## Distance to the site's neighbours and maximum atomic spin moment across point defects in crystals that contain chlorine

I ran PBEsol calculations in GPAW 26.7.0 for 14 point defects in crystals that contain chlorine, and the table collects their distance to the site's neighbours and maximum atomic spin moment.

```
crystal     crystal structure                                            defect  mean distance to neighbours (Å)  max. spin moment of an atom (μB)
Cr2Cl3F3                    –                                   12.5% Co, sheet                             2.03                             2.700
ZrHfN2Cl2                   –                 In-doped, sheet, cell of 24 atoms                             2.31                             0.217
VClO                        –                                   12.5% Se, sheet                             2.33                             1.799
K2MoCl6                 Fm-3m                         W-doped, cell of 36 atoms                             2.34                             1.697
InCl3                       –                 Zn-doped, sheet, cell of 32 atoms                             2.42                             0.060
SrClF                  P4/nmm                                             25% O                             2.47                             0.424
MgCdCl4                   I-4                        In-doped, cell of 30 atoms                             2.61                             0.240
AlGaCl6                     –                 Pb-doped, sheet, cell of 32 atoms                             2.68                             0.192
Cs2LiInCl4               P4mm                        Te-doped, cell of 32 atoms                             2.79                             0.347
KCl                 rock salt                                           12.5% O                             2.97                             0.526
BaCl2                    Pnma                                          12.5% La                             3.09                             0.220
PbCl2                       –                                   7.14% Te, sheet                             3.11                             0.272
CsRbCl2                P4/mmm                        Se-doped, cell of 32 atoms                             3.44                             0.348
Cs2BrCl                P4/mmm  12.5% S, +1.2% biaxial strain in the (001) plane                             3.87                             0.419
```

The largest maximum atomic spin moment in the table belongs to Cr2Cl3F3 with 12.5% Co (2.700 μB), the smallest to Zn-doped InCl3 (0.060 μB). Distance to the site's neighbours does not follow maximum atomic spin moment in any obvious way in these data. SrClF with 25% O and Cs2BrCl with 12.5% S have nearly the same maximum atomic spin moment (0.424 μB and 0.419 μB), but clearly different distances to the site's neighbours (2.47 Å and 3.87 Å).